Calculated minimum optical phonon frequency, maximum zone-centre phonon frequency without LO shift, elastic constant C33 and transverse speed of sound of crystals of three elements

The table below summarises the minimum optical phonon frequency, maximum zone-centre phonon frequency without LO shift, elastic constant C33 and transverse speed of sound of 14 crystals of three elements. All values were obtained from PBEsol calculations performed in GPAW.

| crystal | structure | min. optical phonon at Γ (cm⁻¹) | max. phonon at Γ, no LO shift (cm⁻¹) | C33 (GPa) | transverse speed of sound (km/s) |
|---|---|---|---|---|---|
| CsLiTe | P4/nmm | 48.5 | 311.99 | 27 | 1.50 |
| YPS4 | I-4 | 83.1 | 546.97 | 36 | 2.32 |
| LiInSe2 | P3m1 | 36.9 | 404.75 | 42 | 1.58 |
| Ca2SbCl | P3m1 | 75.6 | 238.04 | 50 | 1.78 |
| MgSiAs2 | I-42d | 70.9 | 390.02 | 68 | 2.74 |
| SrLiAs | P-6m2 | 93.4 | 409.17 | 90 | 2.68 |
| Zn3Te2Se | P3m1 | 38.7 | 217.18 | 100 | 2.12 |
| Al4GaAs5 | I-4 | 97.5 | 354.14 | 108 | 3.15 |
| Ca4As2O | I4/mmm | 103.5 | 430.90 | 117 | 3.54 |
| NbSiBi | P4/nmm | 85.1 | 366.24 | 194 | 3.05 |
| Cu2RuMo | P4/mmm | 112.3 | 258.40 | 275 | 2.71 |
| Ti3GaC2 | P6_3/mmc | 77.4 | 673.69 | 314 | 5.02 |
| TiNbRu2 | P4/mmm | 142.5 | 298.21 | 338 | 3.07 |
| TiVC2 | P4/mmm | 290.1 | 689.28 | 648 | 6.27 |

Of the crystals considered, TiVC2 has the highest elastic constant C33, at 648 GPa, whereas CsLiTe has the lowest, at 27 GPa. In broad terms, the elastic constant C33 tends to be higher where the transverse speed of sound is higher. Comparing Al4GaAs5 with Cu2RuMo illustrates a departure from the trend. With a transverse speed of sound of 3.15 km/s against 2.71 km/s, Al4GaAs5 might be expected to follow the pattern, yet its elastic constant C33 of 108 GPa is lower than the 275 GPa found for Cu2RuMo. The 3 crystals that contain titanium have a mean elastic constant C33 of 433 GPa, compared with 101 GPa for the remainder.